The following table summarizes the volume per atom, density, density of states near the Fermi level and net spin moment per atom of 6 crystals that contain sulfur, as calculated with GPAW at the PBE level.

```
crystal	structure	volume per atom (Å³)	density (g/cm³)	DOS within 0.2 eV of the Fermi level (states/eV per atom)	net moment per atom (μB)
KTiS2	R-3m	21.1	2.97	0.45	0.2
K2VCS	P-6m2	23.1	2.49	0.66	0.3
FeCu2SnS4	I-42m	20.2	4.42	0.33	0.5
YFeS3	cubic perovskite	18.6	4.29	0.82	0.5
NaLiMn2S4	Pmm2	17.6	3.16	0.44	1.0
Fe2TeS	P-6m2	16.7	6.74	1.06	1.1
```

On the whole, crystals with a larger volume per atom are found to have a lower density. Contrary to this tendency, FeCu2SnS4 has a larger volume per atom than NaLiMn2S4 (20.2 Å³ against 17.6 Å³), while its density is higher (4.42 g/cm³ against 3.16 g/cm³).

Since the density is the mean atomic mass divided by the volume per atom, the larger volume per atom of FeCu2SnS4 is compensated by its heavier atoms. With a mean atomic mass of 53.74 u against 33.51 u for NaLiMn2S4, FeCu2SnS4 is therefore the denser of the two. The lowest density is obtained for K2VCS, with 2.49 g/cm³, and the highest for Fe2TeS, with 6.74 g/cm³. When the crystals are grouped, the 3 that contain iron show a mean density of 5.15 g/cm³, while the remainder show 2.87 g/cm³.